Crystals of space group I-4m2: elastic constant C12, elastic constant C13 and elastic constant C33

Calculations with PBEsol in the unnamed code gave the elastic constant C12, elastic constant C13 and elastic constant C33 shown here. The table contains 15 crystals of space group I-4m2.

| crystal | C12 (GPa) | C13 (GPa) | C33 (GPa) |
|---|---|---|---|
| MgZn2Hg2Te5 | 23.51 | 37 | 57.5 |
| Mg2Cd3Te5 | 23.61 | 34 | 48.6 |
| Al3BiAs2 | 25.37 | 46 | 88.4 |
| ZnCd4Te4Se | 25.84 | 38 | 57.3 |
| Ga2CuPSe2 | 34.63 | 60 | 107.5 |
| Mg2Zn2CdS5 | 34.85 | 57 | 86.5 |
| GaIn2As2N | 44.38 | 62 | 102.5 |
| NbWO4 | 97.96 | 36 | 318.6 |
| Nb4CN2 | 105.21 | 135 | 569.8 |
| ZrHf2NbN4 | 112.96 | 112 | 645.4 |
| Zr2HfAlN4 | 119.60 | 115 | 578.3 |
| TiNbAl2 | 149.69 | 71 | 252.3 |
| InNiAu2 | 152.71 | 140 | 184.7 |
| TaAl2Ru | 158.76 | 161 | 241.2 |
| AlCuRu2 | 176.09 | 214 | 282.8 |

AlCuRu2 has the highest elastic constant C12, with 176.09 GPa. MgZn2Hg2Te5 has the lowest, with 23.51 GPa. In most cases, the crystal with the higher elastic constant C12 also has the higher elastic constant C13. Some pairs break this pattern. Against the trend, the elastic constant C13 of NbWO4 is lower than that of Al3BiAs2, at 36 GPa against 46 GPa. This holds although the elastic constant C12 of NbWO4 is higher, at 97.96 GPa against 25.37 GPa. A mean elastic constant C12 of 24.32 GPa holds for the 3 crystals that contain tellurium. The remaining crystals give a mean of 101.02 GPa.